### Crystals of space group Cmmm: Fermi velocity and lattice parameter b

The table lists 7 crystals of space group Cmmm with their Fermi velocity and lattice parameter b. All values were calculated with PBE+rVV10L in VASP 6.6.1.

```
crystal,mean Fermi velocity (×10⁵ m/s),b (Å)
ZrHf,3.6,5.29
ScHf,2.5,5.27
HfTi,2.9,5.09
HfTa,4.0,4.81
NbAg,5.3,4.35
V3Mn,3.7,4.23
TiSi,4.3,4.20
```

In most cases, a crystal with a larger lattice parameter b has a lower Fermi velocity. This is a tendency, not a law. ScHf and ZrHf are a counterexample. With 5.29 Å against 5.27 Å, ZrHf has the larger lattice parameter b. But its Fermi velocity is higher: 3.6 ×10⁵ m/s, against 2.5 ×10⁵ m/s for ScHf. NbAg has the highest Fermi velocity in the table, 5.3 ×10⁵ m/s. ScHf has the lowest, 2.5 ×10⁵ m/s.